Survey of surface energy and mean nearest-neighbour distance across films that contain molybdenum

The table below lists the surface energy and mean nearest-neighbour distance of 9 films that contain molybdenum, calculated with EAM in LAMMPS.

| crystal | crystal structure | film | surface energy (J/m²) | mean nearest-neighbour distance (Å) |
|---|---|---|---|---|
| W3Mo2(100) | C2/m | 13.0 Å | 3.0 | 2.69 |
| WMo(100) | Cmmm | 9.4 Å | 2.8 | 2.72 |
| Ta3WMo2(010) | Amm2 | 9.6 Å | 2.5 | 2.74 |
| TaW2Mo3(010) | Cmm2 | 4.5 Å | 2.3 | 2.70 |
| WMo4(010) | Fmmm | 8.9 Å | 2.2 | 2.71 |
| Ta2WMo(010) | Immm | 6.9 Å | 2.2 | 2.75 |
| ZrTaMo(010) | Cmmm | 6.9 Å | 1.8 | 2.78 |
| TiMo(001) | P2_1/m | 10.1 Å | 1.7 | 2.68 |
| TiCu2Mo(010) | Pmn2_1 | 9.6 Å | 1.3 | 2.58 |

The largest mean nearest-neighbour distance in the table belongs to ZrTaMo(010), with 2.78 Å. At the other end of the range lies TiCu2Mo(010), with 2.58 Å. Taken across the table, surface energy and mean nearest-neighbour distance vary without any evident pattern between them.